Table contents: density of states near the Fermi level, work function and maximum atomic spin moment of 6 films with (001) faces that contain germanium, from PBEsol calculations performed with VASP.

```
crystal          crystal structure                     film  DOS within 0.2 eV of the Fermi level (states/eV per atom)  work function (eV)  max. spin moment of an atom (μB)
CrGe(001)                    P2_13                    4.7 Å                                                        0.8               4.539                             0.000
CoRuSiGe(001)                 P2_1                    4.7 Å                                                        0.9               4.835                             0.763
MgMn2AlGe2(001)                  –  12 Å, Mg at the surface                                                        0.4               3.680                             1.941
MnAlGe(001)                      –  12 Å, Al at the surface                                                        0.5               4.620                             2.033
Mn2AlGaGe2(001)                  –  12 Å, Ga at the surface                                                        0.5               4.826                             2.130
CrGeTe2(001)                  Pnnm                    4.0 Å                                                        0.3               4.284                             3.623
```

The data show a general trend of work function rising with density of states near the Fermi level. Compared with Mn2AlGaGe2(001), CrGe(001) has a higher density of states near the Fermi level (0.8 states/eV per atom against 0.5 states/eV per atom), while its work function is smaller (4.539 eV against 4.826 eV). Crystals that contain manganese (3 in total) show a mean density of states near the Fermi level of 0.5 states/eV per atom, compared with 0.7 states/eV per atom for the others. The highest density of states near the Fermi level is found for CoRuSiGe(001), the lowest density of states near the Fermi level for CrGeTe2(001).